Computed maximum atomic spin moment and maximum gap near the Fermi level of point defects in crystals that contain magnesium

Computed values of the maximum atomic spin moment and maximum gap near the Fermi level are given for 11 point defects in crystals that contain magnesium. We used PBEsol within VASP.

| crystal | crystal structure | defect | max. spin moment of an atom (μB) | max. gap near the Fermi level (eV) |
|---|---|---|---|---|
| MgCdO2 | P-4m2 | Cu-doped, cell of 32 atoms | 0.6 | 0.210 |
| Mg3Pb3SeS5 | P3m1 | In-doped, cell of 48 atoms | 0.2 | 0.528 |
| MgZnSe2 | Cm | Ni-doped, +0.8% biaxial strain in the (10-10) plane, cell of 32 atoms | 1.2 | 0.571 |
| MgSiN2 | R3m | 7.14% C | 0.3 | 0.614 |
| MgNiO2 | R-3m | O interstitial, cell of 29 atoms | 1.5 | 0.622 |
| Mg3ZnO4 | C2/m | Au-doped, cell of 32 atoms | 0.5 | 0.900 |
| MgZn4O5 | Cm | Zn vacancy (site 1 of 4), cell of 29 atoms | 0.2 | 1.306 |
| Mg3FeF8 | Cmmm | F vacancy (site 2 of 3), cell of 23 atoms | 3.3 | 1.466 |
| MgH2 | rutile | Cu-doped, cell of 48 atoms | 0.3 | 1.785 |
| Mg5CdO6 | C2/m | Mg vacancy (site 2 of 3), cell of 23 atoms | 0.2 | 2.992 |
| MgO | rock salt | far pair of N dopants, cell of 32 atoms | 0.5 | 3.787 |

The maximum gap near the Fermi level and the maximum atomic spin moment show no clear relation in this table.